### Calculated density of states near the Fermi level and maximum zone-centre phonon frequency without LO shift for crystals that contain silicon

In this exercise we look at 15 crystals that contain silicon. For each one, the density of states near the Fermi level and maximum zone-centre phonon frequency without LO shift were calculated with AM05, using SIESTA 5.4.2.

```
crystal	structure	DOS within 0.2 eV of the Fermi level (states/eV per atom)	max. phonon at Γ, no LO shift (cm⁻¹)
WSi2	I4/mmm	0.1	456.43
RuSi	CsCl type	0.1	252.20
NbSiAs	P4/nmm	0.2	435.30
Cu2Si	P-62m	0.2	361.58
WSi	WC type	0.3	417.49
LiPtSi	half-Heusler	0.4	435.38
Pd3Si2	P-6m2	0.4	404.49
TiSi	Cmmm	0.5	374.12
BaAlSi	P-6m2	0.6	420.05
Ni3Si	Cu3Au type	0.6	328.49
MoSiAs	P4/nmm	0.6	465.12
TaNiSi	half-Heusler	0.7	318.71
VSi	Cmmm	0.7	435.86
RuSi2	fluorite	0.7	279.65
NbNiSi	half-Heusler	0.9	315.25
```

The highest maximum zone-centre phonon frequency without LO shift in the table belongs to MoSiAs (465.12 cm⁻¹). The lowest belongs to RuSi (252.20 cm⁻¹). Comparing density of states near the Fermi level with maximum zone-centre phonon frequency without LO shift, we find no clear relation between the two in this table.